Crystals of space group Fm-3m that contain oxygen and their computed Poisson's ratio and lattice parameter a

These are my SevenNet-0 results from SevenNet 0.13.0 for 12 crystals of space group Fm-3m that contain oxygen, listing the Poisson's ratio and lattice parameter a of each.

| crystal | Poisson's ratio | a (Å) |
|---|---|---|
| Ba2CoReO6 | 0.359 | 8.194 |
| Sr2CuTeO6 | 0.355 | 8.027 |
| Ba6SnPbO2 | 0.333 | 11.078 |
| Ba2TaRuO6 | 0.323 | 8.209 |
| BaSrTa2O6 | 0.308 | 8.207 |
| Sr6SnPbO2 | 0.298 | 10.404 |
| SrTi2SnO6 | 0.275 | 7.893 |
| Ca2TaAlO6 | 0.270 | 7.740 |
| Ca6SnPbO2 | 0.261 | 9.720 |
| BaCaSn2O6 | 0.256 | 8.261 |
| Ca6TiO8 | 0.248 | 9.507 |
| CaSb2O6 | 0.241 | 7.881 |

Ba2CoReO6 has the highest Poisson's ratio in the table at 0.359, and CaSb2O6 has the lowest Poisson's ratio at 0.241. For these entries the lattice parameter a and the Poisson's ratio look unrelated, at least without a clear trend one way or the other.